### Crystals that contain lead: effective hole mass, minimum direct gap and formation energy

We calculated the effective hole mass, minimum direct gap and formation energy for 11 crystals that contain lead with PBEsol in VASP, and the results are listed below. Unlike the other columns, the mean atomic mass is not calculated from the crystal structure but from the formula alone.

```
crystal,structure,mean atomic mass (u),hole mass (mₑ),minimum direct gap (eV),formation energy (eV/atom)
Ti3PbO8,Cmmm,40,1.94,0.9,-2.5455
Sc2ZrPbO6,P4/mmm,48,1.08,1.1,-2.5988
Zr2TiPb3O9,Amm2,66,0.54,2.8,-2.5064
Sr3HfPb2O9,Cmmm,67,1.24,0.8,-2.2986
Zn2PbSeS2,I-4m2,80,0.39,1.3,-0.5271
In2Pb3O5F2,I4/mmm,81,0.76,2.1,-1.5533
LiPbBr3,cubic perovskite,91,0.13,1.4,-0.9346
Cd4Pb4SeS7,Cm,99,0.54,1.6,-0.4588
Cd3Pb3SeS5,P3m1,100,1.11,0.9,-0.4476
ZnPb2Se3,P3m1,119,0.54,1.3,-0.3885
CsRbPb2I6,Pmn2_1,139,0.76,2.4,-1.1894
```

There is a tendency here: a higher formation energy usually goes along with a higher mean atomic mass. Here is one case that does not fit: the formation energy is -0.4588 eV/atom for Cd4Pb4SeS7 and -1.1894 eV/atom for CsRbPb2I6, while the mean atomic mass is 99 u for Cd4Pb4SeS7 and 139 u for CsRbPb2I6, so Cd4Pb4SeS7 has the lower mean atomic mass of the two. On average, the formation energy is -2.3005 eV/atom for the 5 crystals that contain oxygen and -0.6577 eV/atom for the remaining ones.